## Density, formation energy and lattice parameter a, calculated for crystals with the rutile structure

Calculated with PET-MAD-S 1.6+D3(BJ) in UPET, the density, formation energy and lattice parameter a of 6 crystals with the rutile structure are listed here. The mean atomic mass column follows directly from each formula.

```
crystal  mean atomic mass (u)  density (g/cm³)  formation energy (eV/atom)  a (Å)
HgF2                    79.53             7.95                     −1.5861   4.87
CdF2                    50.14             5.51                     −2.4645   5.07
SrF2                    41.87             3.60                     −4.1709   5.47
MgF2                    20.77             3.22                     −3.8833   4.60
CaF2                    26.02             2.74                     −4.2081   5.15
MgH2                     8.77             1.49                     −0.2543   4.43
```

- SrF2 has the largest lattice parameter a in the table, 5.47 Å. The smallest belongs to MgH2, with 4.43 Å.
- Broadly, formation energy falls as lattice parameter a rises.
- The tendency fails for HgF2 and MgF2: lattice parameter a 4.87 Å against 4.60 Å, formation energy −1.5861 eV/atom against −3.8833 eV/atom. The crystal with the larger lattice parameter a, HgF2, has the higher formation energy.
- In the series MgF2 4.60 Å, CaF2 5.15 Å, SrF2 5.47 Å, one element moves down its group and the lattice parameter a rises each time.